## Crystals of three elements: calculated formation energy and mean nearest-neighbour distance

For 15 crystals of three elements we collect here the formation energy and mean nearest-neighbour distance, obtained from calculations with PBEsol in GPAW. Only the mean atomic mass is not a calculated quantity here. It is determined by the chemical formula.

```
crystal    structure  formation energy (eV/atom)  mean nearest-neighbour distance (Å)  mean atomic mass (u)
NiAu2Sn      Heusler                      0.0323                                 2.78                142.84
HfRuN           P3m1                     -0.5658                                 2.13                 97.86
Si4Ge7Sn5       P3m1                      0.1065                                 2.50                 75.89
SiGe2Sn          R3m                      0.0779                                 2.46                 73.01
TiVGe4          F222                     -0.3876                                 2.58                 64.89
ScVGe4          F222                     -0.3812                                 2.64                 64.40
Ge2SeS        P4/mmm                     -0.2589                                 2.73                 64.07
B2SbAs           R3m                      0.2243                                 2.11                 54.58
Ni2SiGe       Pmc2_1                     -0.4641                                 2.29                 54.53
BaGeO3          Amm2                     -2.1566                                 1.97                 51.59
Ge5SnN8         R-3m                     -0.0406                                 1.95                 42.42
LuMg2B6         Cmmm                     -0.3418                                 2.02                 32.05
VBC2          P6_3mc                      0.4427                                 1.73                 21.44
B4PN3          P-43m                     -0.6377                                 1.66                 14.53
Li2HCl          R-3m                     -1.0717                                 2.30                 12.58
```

The mean nearest-neighbour distance and the mean atomic mass broadly go together: where the mean nearest-neighbour distance is larger, the mean atomic mass is usually higher as well. Compare Ge2SeS with HfRuN. Although Ge2SeS has the larger mean nearest-neighbour distance (2.73 Å versus 2.13 Å), its mean atomic mass of 64.07 u is lower than that of HfRuN, which is 97.86 u. The mean nearest-neighbour distance spans a range from 1.66 Å for B4PN3 to 2.78 Å for NiAu2Sn.